### Computed gap between filled and empty levels and maximum atomic spin moment for point defects in crystals that contain oxygen

The following 6 point defects in crystals that contain oxygen are shown with gap between filled and empty levels and maximum atomic spin moment. The calculations used PBE+U and were run in SIESTA. The geometries come from an earlier relaxation with PBE.

```
crystal     crystal structure                                                                      defect  gap between filled and empty levels (eV)  max. spin moment of an atom (μB)
LiNbMnO4               P4_322                                                Mn vacancy, cell of 27 atoms                                      0.83                              4.61
SrTiO3       cubic perovskite                                         Ti-on-Sr antisite, cell of 40 atoms                                      0.80                              1.85
TiSiO4                  I-4m2  Ti interstitial, −1.5% biaxial strain in the (001) plane, cell of 25 atoms                                      0.50                              2.11
BaSrTi2O6                 R3m                                  Ti vacancy (site 2 of 2), cell of 29 atoms                                      0.11                              0.92
BaSr2Ti3O9               Cmmm                                   O vacancy (site 2 of 4), cell of 29 atoms                                      0.00                              0.44
NaLiNb2O6                  R3                                                                      25% Ti                                      0.00                              0.19
```

Most pairs of crystals follow one pattern. The one with the larger maximum atomic spin moment also has the larger gap between filled and empty levels. The Ti interstitial in TiSiO4 and the Ti-on-Sr antisite in SrTiO3 go against this. The maximum atomic spin moment of the Ti interstitial in TiSiO4 is larger, 2.11 μB against 1.85 μB. Yet its gap between filled and empty levels is smaller, 0.50 eV against 0.80 eV.